Below are the elastic constant C13, lattice parameter a, minimum optical phonon frequency and Young's modulus of 9 crystals of space group P-4m2 that contain sulfur. All values were calculated with PBE in VASP.

```
crystal  C13 (GPa)  a (Å)  min. optical phonon at Γ (cm⁻¹)  Young's modulus (GPa)
Be2TeS        45.3   3.74                            158.5                 121.28
ZnBeS2        60.3   3.63                            145.8                 115.42
Zn2SeS        50.8   3.95                             78.7                  77.82
Mg2SeS        43.6   4.13                            103.3                  48.15
Cd2SeS        43.2   4.29                             46.5                  43.93
Li2CuS2       27.9   3.81                            146.5                  42.16
ZnHgTeS       38.7   4.28                             13.4                  38.27
CdHgTeS       35.9   4.46                             17.1                  36.52
Mg4Te3S       32.7   4.48                             45.9                  36.42
```

As a tendency, crystals with a higher Young's modulus also showed a higher elastic constant C13. Li2CuS2 and CdHgTeS went against this. Li2CuS2 had the higher Young's modulus, 42.16 GPa against 36.52 GPa, but its elastic constant C13, 27.9 GPa, was lower than the 35.9 GPa of CdHgTeS.